Listed here are 13 films that contain copper together with their ionisation energy, band gap, surface energy and electron affinity, as calculated in VASP at the PBE level.

```
crystal,crystal structure,film,ionisation energy (eV),band gap (eV),surface energy (J/m²),electron affinity (eV)
RbCuTe(100),P4/nmm,4.7 Å,2.318,0.46,0.13,1.9
BaCuP(11-20),P6_3/mmc,6.3 Å,3.183,0.36,0.68,2.8
SrCuP(11-20),P6_3/mmc,4.1 Å,3.358,0.90,0.81,2.5
BaGaCuP2(100),I-4m2,7.9 Å,3.637,0.27,0.53,3.4
LaCuSO(100),P4/nmm,6.0 Å,3.656,0.91,0.75,2.8
CaCuP(11-20),P6_3/mmc,8.1 Å,3.665,0.75,1.04,2.9
Cu3I2Br(100),Imm2,4.2 Å,4.676,1.79,0.05,2.9
InCuO2(11-20),R-3m,5.0 Å,4.693,0.33,0.86,4.4
CuAsS(010),Pnma,5.7 Å,4.935,0.95,0.36,4.0
GaCuTe2(110),I-42d,4.3 Å,4.991,1.20,0.24,3.8
AlCuNCl(11-20),P3m1,8.1 Å,5.166,1.24,0.76,3.9
CuCl(10-10),wurtzite,10.0 Å,5.423,1.28,-0.12,4.1
AlIn2Cu3O6(100),C2/m,7.1 Å,5.616,0.16,1.60,5.5
```

Of the crystals listed, AlIn2Cu3O6(100) has the largest electron affinity (5.5 eV) and RbCuTe(100) the smallest (1.9 eV). On the whole, the ionisation energy tends to be higher where the electron affinity is larger. InCuO2(11-20) and AlCuNCl(11-20) run against this trend. The electron affinity of InCuO2(11-20) is larger (4.4 eV versus 3.9 eV), while its ionisation energy is lower (4.693 eV versus 5.166 eV). Among the 3 crystals that contain oxygen, the electron affinity averages 4.2 eV. Among the remaining crystals it averages 3.2 eV.